The table covers 12 crystals of 5 elements. Its columns give the Debye temperature, shear modulus, bulk modulus and mean nearest-neighbour distance. Every value comes from a calculation with MACE-MPA-0 in MACE.

```
crystal        structure  elastic Debye temperature (K)  shear modulus (GPa)  bulk modulus (GPa)  mean nearest-neighbour distance (Å)
Li4TaV2BiO12          R3                            446                48.71                95.1                                1.904
NaLiGeTeO6            R3                            376                30.12                51.0                                1.979
Li2HgSiTeSe3          Cc                            176                11.74                27.4                                2.447
MnCo2Ni2CuPt2     P4/mmm                            376                84.49               183.0                                2.545
Zn2Cd2Te2SeS        Pmm2                            198                17.13                44.2                                2.562
AlGa3In2AsP5          Cm                            342                35.74                74.6                                2.432
NiPd3Pt2Si2Ge         Pm                            276                45.83               173.9                                2.425
Cu2HgSiTe3Se          Cm                            195                19.17                46.5                                2.523
Al8SbAs4PN2         Fmm2                            356                30.33                90.7                                2.283
AlGaCd3SnO8           Cm                            353                37.85               135.4                                2.022
Ga2In2SbAsP2        Pmm2                            258                26.34                58.3                                2.515
CdCu2GeSe2S2          C2                            248                21.78                58.9                                2.365
```

For Li4TaV2BiO12, the Debye temperature is 446 K. No other crystal here reaches that. At the other end stands Li2HgSiTeSe3, with 176 K. The shear modulus tends to follow the Debye temperature. It is mostly higher where the Debye temperature is higher. Check NaLiGeTeO6 and NiPd3Pt2Si2Ge for yourself. NaLiGeTeO6 has the higher Debye temperature (376 K, against 276 K for NiPd3Pt2Si2Ge), yet its shear modulus (30.12 GPa) is lower than that of NiPd3Pt2Si2Ge (45.83 GPa). 4 crystals in the table contain selenium. Their mean Debye temperature is 204 K. The others average 348 K.